**Computed density of states near the Fermi level and basal-plane Drude plasma energy of selected crystals that contain silicon**

Listed here are the density of states near the Fermi level and basal-plane Drude plasma energy of 10 crystals that contain silicon, as obtained from PBEsol calculations run in the unnamed plane-wave code. One column, the mean atomic mass, comes from the formula rather than from the calculations.

| crystal | structure | DOS within 0.2 eV of the Fermi level (states/eV per atom) | basal-plane Drude plasma energy (eV) | mean atomic mass (u) |
|---|---|---|---|---|
| Ru4SiGe | P4/mmm | 1.282 | 7.206 | 84 |
| Ti2W2SiGe | P4mm | 0.676 | 4.679 | 94 |
| NbVSi | P3m1 | 0.646 | 5.230 | 57 |
| TiWSi | P3m1 | 0.581 | 2.137 | 87 |
| CaNi2Si2 | I4/mmm | 0.575 | 5.462 | 43 |
| SrAlSi | P-6m2 | 0.413 | 4.359 | 48 |
| CdIrSi3 | I4mm | 0.381 | 5.903 | 78 |
| Pt3Si2 | P-3m1 | 0.378 | 7.667 | 128 |
| HfTiSi2 | P4/mmm | 0.277 | 2.278 | 71 |
| TaWSi4 | P4/mmm | 0.212 | 4.453 | 80 |

No crystal in the table exceeds the basal-plane Drude plasma energy of Pt3Si2, which is 7.667 eV, and none falls below that of TiWSi, which is 2.137 eV. Sorting the crystals by basal-plane Drude plasma energy does not bring the mean atomic mass into any recognisable order. Averaged over the 3 crystals that contain titanium, the basal-plane Drude plasma energy is 3.031 eV. The remaining crystals give a mean of 5.754 eV.